## Computed values of lattice parameter a, refractive index at 193 nm and band gap across crystals of space group P4/mmm

Calculations with HSE06 in VASP were carried out for 6 crystals of space group P4/mmm. The table gives the resulting lattice parameter a, refractive index at 193 nm and band gap. The mean atomic mass listed in the table is not a result of the calculations but follows directly from the chemical formula.

| crystal | a (Å) | refractive index at 193 nm | band gap (eV) | mean atomic mass (u) |
|---|---|---|---|---|
| Mg3BN3 | 3.08 | 2.27 | 1.323 | 18 |
| ZrGe2SnO6 | 4.06 | 1.86 | 2.521 | 45 |
| SrCaTi2O6 | 3.87 | 2.22 | 3.362 | 32 |
| ZrSnPb2O6 | 4.13 | 2.47 | 3.586 | 72 |
| Sr2ZrSnO6 | 4.11 | 2.47 | 4.360 | 48 |
| LaYAl2O6 | 3.73 | 2.57 | 4.621 | 38 |

In general, the band gap is larger where the refractive index at 193 nm is higher, with some exceptions. One departure from the trend concerns Mg3BN3 and ZrGe2SnO6. With a refractive index at 193 nm of 2.27, Mg3BN3 lies above ZrGe2SnO6 at 1.86, but its band gap, 1.323 eV, is smaller than that of ZrGe2SnO6, 2.521 eV. The highest refractive index at 193 nm in the table belongs to LaYAl2O6 (2.57), the lowest to ZrGe2SnO6 (1.86).